What follows is a table of 13 point defects in crystals that contain germanium with their distance to the site's neighbours and change in volume per atom, each value calculated with r2SCAN in GPAW.

| crystal | crystal structure | defect | mean distance to neighbours (Å) | change in volume (%) |
|---|---|---|---|---|
| SiGe15 | P3m1 | 6.67% Bi | 2.793 | 5.9 |
| Ti2GeC | P6_3/mmc | 25% Al | 2.977 | 1.1 |
| Ge | diamond | S-doped, cell of 54 atoms | 2.526 | 0.8 |
| Si7Ge5 | P3m1 | 20% Al | 2.501 | 0.6 |
| Si9Ge7 | P3m1 | 14.3% As | 2.435 | 0.6 |
| SiGe5 | P3m1 | 10% Ga | 2.475 | 0.1 |
| SrPd2Ge2 | I4/mmm | 25% As | 2.589 | -0.1 |
| Si5Ge | Cmc2_1 | 16.7% P | 2.334 | -0.8 |
| Si4GeSn | P3m1 | 12.5% P | 2.504 | -0.9 |
| Si3Ge5Sn2 | Imm2 | 10% P | 2.380 | -1.0 |
| SiGe | P-6m2 | 12.5% P | 2.384 | -1.4 |
| Si4GeSn2C5 | Cm | 25% B | 1.791 | -6.5 |
| ZnGeH6 | R-3 | Cu-doped, cell of 32 atoms | 1.646 | -7.0 |

The distance to the site's neighbours follows the change in volume per atom fairly well, in the sense that crystals whose change in volume per atom is larger mostly have a larger distance to the site's neighbours too. An example that does not follow the pattern is Si9Ge7 with 14.3% As, whose change in volume per atom of 0.6 % exceeds the -0.9 % of Si4GeSn with 12.5% P, while the distance to the site's neighbours of Si9Ge7 with 14.3% As (2.435 Å) is smaller than that of Si4GeSn with 12.5% P (2.504 Å). Of all the crystals in the table, SiGe15 with 6.67% Bi has the largest change in volume per atom, at 5.9 %, while Cu-doped ZnGeH6 has the smallest, at -7.0 %.